### Maximum shift of a host atom and density of states near the Fermi level of silver vacancies

The following table contains calculated values of the maximum shift of a host atom and density of states near the Fermi level for 15 silver vacancies. The calculations were carried out in VASP with PBE.

```
crystal    crystal structure                                                      defect  max. shift of a host atom (Å)  DOS within 0.4 eV of the Fermi level (states/eV per atom)
Ag5Au3                 P-6m2                  Ag vacancy (site 2 of 3), cell of 23 atoms                          0.042                                                      0.291
AlAg                    R-3m                                Ag vacancy, cell of 31 atoms                          0.050                                                      0.351
AgAu                    R-3m                                Ag vacancy, cell of 31 atoms                          0.044                                                      0.280
Ag3Sb                   Pmm2                  Ag vacancy (site 1 of 3), cell of 31 atoms                          0.217                                                      0.318
Li2AgSn                F-43m                                Ag vacancy, cell of 31 atoms                          0.104                                                      0.296
Ag3Pd             Cu3Au type                                Ag vacancy, cell of 31 atoms                          0.060                                                      0.296
Ag2O               CdI2 type                                Ag vacancy, cell of 26 atoms                          0.152                                                      0.619
ZnAg3                   Cmmm       Ag vacancy (next to 10 Ag and 2 Zn), cell of 31 atoms                          0.057                                                      0.271
Ag2F               CdI2 type                                Ag vacancy, cell of 26 atoms                          0.085                                                      0.118
Zr3Ag4Ge2              P-62m                  Ag vacancy (9-fold site), cell of 26 atoms                          0.451                                                      0.491
LiMg3Ag4               Im-3m                                Ag vacancy, cell of 31 atoms                          0.073                                                      0.309
CoAgAs4               P2_1/c                                Ag vacancy, cell of 23 atoms                          1.237                                                      0.385
InAg9SnSb               P4mm  Ag vacancy (next to 8 Ag, 2 In and 2 Sn), cell of 23 atoms                          0.090                                                      0.339
SrAg2                   Imma                                Ag vacancy, cell of 23 atoms                          0.120                                                      0.406
NaAg2            cubic Laves                                Ag vacancy, cell of 23 atoms                          0.022                                                      0.286
```

- In this set, the maximum shift of a host atom is largest for the Ag vacancy in CoAgAs4 and smallest for the Ag vacancy in NaAg2, with values of 1.237 Å and 0.022 Å.
- For most entries, a higher density of states near the Fermi level is accompanied by a larger maximum shift of a host atom.
- This does not hold for the Ag vacancy in AlAg and the Ag vacancy in Li2AgSn. The density of states near the Fermi level of the Ag vacancy in AlAg is higher (0.351 states/eV per atom against 0.296 states/eV per atom), but its maximum shift of a host atom is smaller (0.050 Å against 0.104 Å).